**Table of defect formation energy and maximum gap near the Fermi level for strontium vacancies**

Each row is one of 16 strontium vacancies. The columns give the defect formation energy and maximum gap near the Fermi level. These were calculated in GPAW with r2SCAN.

```
crystal       crystal structure                                      defect  defect formation energy (eV)  max. gap near the Fermi level (eV)
Sr3P4                      Fdd2  Sr vacancy (site 2 of 2), cell of 27 atoms                           1.9                                 1.0
Sr2Si                      Pnma  Sr vacancy (3-fold site), cell of 23 atoms                           2.6                                 0.8
SrCaSi                     Pnma                Sr vacancy, cell of 23 atoms                           2.9                                 0.7
SrCaAsI                    Pmm2                Sr vacancy, cell of 31 atoms                           3.3                                 0.9
Sr4MgZnN4                  Cmmm  Sr vacancy (site 2 of 2), cell of 29 atoms                           5.3                                 0.4
SrGa2Te4                   Cccm                Sr vacancy, cell of 27 atoms                           6.0                                 0.7
Sr2SnS4                    Ama2  Sr vacancy (8-fold site), cell of 27 atoms                           7.9                                 2.8
SrHfFe2O6                    R3                Sr vacancy, cell of 39 atoms                           7.9                                 0.9
SrSiO3         cubic perovskite                Sr vacancy, cell of 39 atoms                           9.0                                 3.8
SrTiO3         cubic perovskite                Sr vacancy, cell of 39 atoms                           9.6                                 2.4
BaSr7Ti8O24               Pm-3m  Sr vacancy (site 3 of 3), cell of 39 atoms                           9.6                                 2.4
Ba3Sr5Ti8O24             P4/mmm  Sr vacancy (site 4 of 4), cell of 39 atoms                           9.7                                 2.3
BaSr2Ti3O9                P-3m1                Sr vacancy, cell of 29 atoms                           9.8                                 2.4
CsSrCl3                    Cmcm                Sr vacancy, cell of 29 atoms                          10.5                                 4.6
SrCl2                  fluorite                Sr vacancy, cell of 23 atoms                          11.1                                 5.8
Sr3P2O8                    R-3m  Sr vacancy (6-fold site), cell of 51 atoms                          11.5                                 6.4
```

The largest value of the defect formation energy is 11.5 eV, for the Sr vacancy in Sr3P2O8. The smallest is 1.9 eV, for the Sr vacancy in Sr3P4. The maximum gap near the Fermi level and the defect formation energy tend to rise together. A larger maximum gap near the Fermi level mostly goes with a higher defect formation energy. The Sr vacancy in Sr3P4 is an exception. Its maximum gap near the Fermi level is larger than that of the Sr vacancy in SrGa2Te4 (1.0 eV against 0.7 eV). But its defect formation energy is lower: 1.9 eV against 6.0 eV. The mean defect formation energy is 9.6 eV for the crystals that contain oxygen. There are 7 of them. The mean for all other crystals is 5.7 eV. The defects carry no charge. Their energies refer to the pure elements as the source and sink of atoms.